Listed here are the minimum direct gap and effective hole mass of 7 crystals that contain hafnium, as obtained from SCAN calculations run in VASP 6.6.1. We took the crystal structures from an earlier relaxation with r2SCAN. Unlike the other columns, the mean atomic mass is taken from the formula, not from the calculations.

```
crystal     structure  mean atomic mass (u)  minimum direct gap (eV)  hole mass (mₑ)
ZrHfGe2O8          Pm                    45                    4.563           2.354
HfGe4SnO8        P2/m                    51                    1.955           1.335
ZrHf2TiO8        Pmm2                    52                    3.233           1.624
KScHf2O6         Amm2                    54                    4.128           1.762
ZrHfO4             Pc                    56                    4.667           1.820
Ba3HfGeO7        I4mm                    65                    3.245           5.550
LaHfNO2    I2_12_12_1                    73                    3.100           1.164
```

If one sorts the crystals by minimum direct gap, the effective hole mass mostly increases along with it: a larger minimum direct gap tends to come with a larger effective hole mass. Compare ZrHfO4 with Ba3HfGeO7. The minimum direct gap of ZrHfO4 is larger (4.667 eV against 3.245 eV), while its effective hole mass is smaller (1.820 mₑ against 5.550 mₑ), contrary to the tendency. With a minimum direct gap of 3.233 eV for ZrHf2TiO8 and 3.245 eV for Ba3HfGeO7, the two are almost equal in minimum direct gap. Their effective hole mass, however, differs clearly: 1.624 mₑ against 5.550 mₑ. Averaged over the 3 crystals that contain germanium, the effective hole mass is 3.080 mₑ. The remaining crystals give a mean of 1.593 mₑ. Of the crystals in the table, Ba3HfGeO7 has the largest effective hole mass (5.550 mₑ) and LaHfNO2 the smallest (1.164 mₑ).